Below, 7 crystals of space group P6_3/mmc with their net spin moment per atom and mean nearest-neighbour distance, each value calculated at the PBE level in GPAW.

| crystal | net moment per atom (μB) | mean nearest-neighbour distance (Å) |
|---|---|---|
| Zr2Ti | 0.525 | 2.9405 |
| Mn3Sn | 1.297 | 2.5358 |
| V3Ga | 0.309 | 2.6384 |
| MnSi | 1.227 | 2.3177 |
| MnGaPt | 1.219 | 2.5950 |
| NaFeSn | 0.894 | 2.8260 |
| HfFe2 | 1.024 | 2.6027 |

Mean nearest-neighbour distance and net spin moment per atom run against each other here: a larger mean nearest-neighbour distance mostly comes with a smaller net spin moment per atom. Zr2Ti and V3Ga do not fit the tendency. The mean nearest-neighbour distance of Zr2Ti is larger (2.9405 Å against 2.6384 Å), while its net spin moment per atom is larger (0.525 μB against 0.309 μB).